Here we compare 8 crystals that contain cobalt in terms of their mean nearest-neighbour distance and density of states near the Fermi level. The values were computed with PBE, using Quantum ESPRESSO.

```
crystal,structure,mean nearest-neighbour distance (Å),DOS within 0.2 eV of the Fermi level (states/eV per atom)
Zr4CoAg,I422,2.782,1.30
CoCu2Ag3,P4mm,2.630,0.74
Co3Pd,R-3m,2.503,1.14
CoPdSi2,P2_1,2.401,0.44
ZnCoTeO,R3m,2.095,0.53
SrCoO3,cubic perovskite,2.074,0.68
Co2SeC,Pmn2_1,1.998,0.68
FeCoB2,I-4m2,1.954,0.49
```

The density of states near the Fermi level is highest for Zr4CoAg (1.30 states/eV per atom) and lowest for CoPdSi2 (0.44 states/eV per atom). There is a general tendency for the mean nearest-neighbour distance to be larger where the density of states near the Fermi level is higher. One exception is Co2SeC: its density of states near the Fermi level of 0.68 states/eV per atom is higher than that of CoPdSi2 (0.44 states/eV per atom), but its mean nearest-neighbour distance, 1.998 Å, is smaller than the 2.401 Å of CoPdSi2.